# Crystals that contain caesium: effective electron mass, effective hole mass and band gap

The table below lists effective electron mass, effective hole mass and band gap for 8 crystals that contain caesium, calculated with revPBE in GPAW 26.7.0. Structural relaxation was done separately, with PBE, before these runs. Unlike the other columns, mean atomic mass follows from the formula alone. Band gaps from revPBE are typically underestimated relative to measurement.

| crystal | structure | electron mass (mₑ) | mean atomic mass (u) | hole mass (mₑ) | band gap (eV) |
|---|---|---|---|---|---|
| Cs3TlPb4Br12 | Pm | 0.7 | 120 | 3.132 | 2.893 |
| Cs2TlBiBr6 | Fm-3m | 0.3 | 116 | 0.185 | 1.766 |
| CsLiSO | P3m1 | 0.7 | 47 | 5.705 | 1.052 |
| Cs2TeSe2 | Cmc2_1 | 0.5 | 110 | 1.742 | 0.848 |
| Cs2Se3 | Cmc2_1 | 0.6 | 101 | 2.776 | 0.839 |
| Cs4TeSe5 | Cm | 0.6 | 105 | 2.476 | 0.836 |
| Cs2Te3 | Cmc2_1 | 0.5 | 130 | 1.134 | 0.564 |
| Cs4Te5Se | Cm | 0.4 | 125 | 1.985 | 0.525 |

The largest effective hole mass in the table belongs to CsLiSO at 5.705 mₑ, the smallest to Cs2TlBiBr6 at 0.185 mₑ. Effective hole mass and effective electron mass tend to rise together: where effective hole mass is larger, effective electron mass is usually larger. The tendency does not hold for Cs4Te5Se and Cs2Te3. With effective hole mass values of 1.985 mₑ and 1.134 mₑ, the effective electron mass of Cs4Te5Se is smaller: 0.4 mₑ against 0.5 mₑ.